For each of 9 films with (11-20) faces that contain titanium, the table shows the surface energy, density of states near the Fermi level and work function. These are calculated values (r2SCAN, GPAW).

| crystal | crystal structure | film | surface energy (J/m²) | DOS within 0.2 eV of the Fermi level (states/eV per atom) | work function (eV) |
|---|---|---|---|---|---|
| Hf2TiCN2(11-20) | P3m1 | 9.5 Å | 3.2 | 0.35 | 3.2 |
| ZrTiN2(11-20) | P-6m2 | 9.1 Å | 2.5 | 0.40 | 3.6 |
| TiNbC2(11-20) | R-3m | 7.7 Å | 3.5 | 0.32 | 3.8 |
| TiMoC2(11-20) | R-3m | 7.6 Å | 3.2 | 0.54 | 3.9 |
| ZrTi2(11-20) | P-6m2 | 9.4 Å | 2.0 | 1.51 | 4.3 |
| TiCrC2(11-20) | R-3m | 4.4 Å | 3.1 | 0.52 | 4.3 |
| TiTaSi2(11-20) | R-3m | 7.1 Å | 1.9 | 0.70 | 4.6 |
| Ti3Al2Mo(11-20) | P-3m1 | 8.9 Å | 2.3 | 0.91 | 4.6 |
| Ti2TaW3(11-20) | P3m1 | 9.0 Å | 2.7 | 1.14 | 4.7 |

Of all entries, ZrTi2(11-20) has the highest density of states near the Fermi level (1.51 states/eV per atom) and TiNbC2(11-20) the lowest density of states near the Fermi level (0.32 states/eV per atom). Crystals with a larger work function tend to have a higher density of states near the Fermi level as well. TiTaSi2(11-20) and ZrTi2(11-20) go against this. TiTaSi2(11-20) has the larger work function (4.6 eV against 4.3 eV), yet its density of states near the Fermi level is lower (0.70 states/eV per atom against 1.51 states/eV per atom).